### Comparing hydrogen interstitials by defect formation energy and density of states near the Fermi level

In this example, Quantum ESPRESSO and PBE were used to calculate the defect formation energy and density of states near the Fermi level for 10 hydrogen interstitials, and the results are collected in the table below.

<table>
<tr><th>crystal</th><th>crystal structure</th><th>defect</th><th>defect formation energy (eV)</th><th>DOS within 0.4 eV of the Fermi level (states/eV per atom)</th></tr>
<tr><td>Ni</td><td>R-3m</td><td>H interstitial, +1.6% biaxial strain in the (111) plane, cell of 28 atoms</td><td>0.064</td><td>1.50</td></tr>
<tr><td>Ta</td><td>bcc</td><td>H interstitial, cell of 33 atoms</td><td>−0.338</td><td>1.24</td></tr>
<tr><td>Hf</td><td>hcp</td><td>H interstitial, cell of 37 atoms</td><td>−0.339</td><td>0.90</td></tr>
<tr><td>HfRh3</td><td>Cu3Au type</td><td>H interstitial, cell of 33 atoms</td><td>−0.455</td><td>0.86</td></tr>
<tr><td>Ru</td><td>hcp</td><td>H interstitial, cell of 37 atoms</td><td>0.287</td><td>0.81</td></tr>
<tr><td>MnPt3</td><td>Cu3Au type</td><td>H interstitial, cell of 33 atoms</td><td>0.433</td><td>0.75</td></tr>
<tr><td>Cu2Ir</td><td>CdI2 type</td><td>H interstitial, −1.5% biaxial strain in the (0001) plane, cell of 28 atoms</td><td>0.404</td><td>0.64</td></tr>
<tr><td>Ti2O3</td><td>R-3c</td><td>H interstitial, cell of 41 atoms</td><td>1.443</td><td>0.56</td></tr>
<tr><td>ZrTiN2</td><td>R-3m</td><td>H interstitial, cell of 33 atoms</td><td>1.715</td><td>0.37</td></tr>
<tr><td>Sr4Au3PtAs4</td><td>P6_3/mmc</td><td>H interstitial, cell of 25 atoms</td><td>0.483</td><td>0.22</td></tr>
</table>

Looking down the column, the H interstitial in ZrTiN2 has the highest defect formation energy in the table (1.715 eV), while the H interstitial in HfRh3 has the lowest (−0.455 eV). As a general pattern, the defect formation energy tends to be lower where the density of states near the Fermi level is higher. Some crystals may not follow it. Looking closely, the H interstitial in Ni and the H interstitial in HfRh3 do not fit the pattern. The density of states near the Fermi level is 1.50 states/eV per atom for the H interstitial in Ni and 0.86 states/eV per atom for the H interstitial in HfRh3, while the defect formation energy is 0.064 eV for the H interstitial in Ni and −0.455 eV for the H interstitial in HfRh3, so the defect formation energy of the H interstitial in Ni is higher.